Below are the minimum direct gap and electron affinity of 12 films that contain iodine. The calculations used HSE06@PBE as implemented in GPAW. Structure relaxation was done separately, with r2SCAN, before these runs.

```
crystal         crystal structure                     film  minimum direct gap (eV)  electron affinity (eV)
CaI2(001)                    Pnnm                    9.1 Å                    4.804                   2.082
CsI(001)                        –  12 Å, Cs at the surface                    4.779                   1.313
CsRb2I3(001)                    –  12 Å, Rb at the surface                    4.633                   1.677
Cs2IBr(110)                P4/mmm                    6.2 Å                    4.612                   1.268
TlI(110)                CsCl type                    5.9 Å                    3.014                   3.380
BiSeI(010)                   Pnma                    4.2 Å                    2.882                   3.789
AuTeI(001)                 P2_1/c                   14.3 Å                    1.653                   4.762
Cs2PtI6(111)                Fm-3m                   19.5 Å                    1.458                   4.571
RbAuI3(100)                  C2/m                    5.9 Å                    1.411                   4.190
Cs2PdI6(100)               I4/mmm                   13.3 Å                    1.321                   5.224
Rb2PtI6(111)                Fm-3m                   19.3 Å                    1.313                   4.768
Rb2SiI5Br(100)               I4mm                   15.8 Å                    1.202                   5.096
```

Compared pair by pair, the crystal whose minimum direct gap is larger usually has the smaller electron affinity. The tendency does not hold for CaI2(001) and Cs2IBr(110). Although CaI2(001) has a larger minimum direct gap (4.804 eV against 4.612 eV), its electron affinity of 2.082 eV is larger than the 1.268 eV of Cs2IBr(110). The minimum direct gap ranges from 1.202 eV for Rb2SiI5Br(100) to 4.804 eV for CaI2(001).